Effective hole mass and minimum direct gap of crystals of four elements

In this exercise we look at 6 crystals of four elements. Their effective hole mass and minimum direct gap were calculated with PBE, using GPAW, and are listed in the table. The crystal structures were relaxed beforehand with PBEsol, a different method from the one used for these values. Only the formula is needed for the mean atomic mass, so it does not depend on the calculations.

| crystal | structure | hole mass (mₑ) | mean atomic mass (u) | minimum direct gap (eV) |
|---|---|---|---|---|
| BaCa2Ti3O9 | Cmmm | 1.157 | 33.7 | 2.11 |
| BeCdSeS | R3m | 0.388 | 58.1 | 1.97 |
| BaTi3Pb2O9 | Cmmm | 0.626 | 56.0 | 1.83 |
| MgZn2CdSe4 | Pm | 0.314 | 72.9 | 1.32 |
| AlIn2AsP2 | Imm2 | 0.186 | 65.6 | 1.07 |
| ZnCdSeS | Pmm2 | 0.261 | 72.2 | 1.02 |

At the top of the range of effective hole mass is BaCa2Ti3O9 with 1.157 mₑ. At the bottom is AlIn2AsP2 with 0.186 mₑ. In most cases, a crystal with a larger minimum direct gap also has a larger effective hole mass. Compare BeCdSeS with BaTi3Pb2O9. The minimum direct gap of BeCdSeS is larger (1.97 eV against 1.83 eV), while its effective hole mass is smaller (0.388 mₑ against 0.626 mₑ). Splitting the table, the 3 crystals that contain selenium give a mean effective hole mass of 0.321 mₑ and the remaining ones 0.656 mₑ.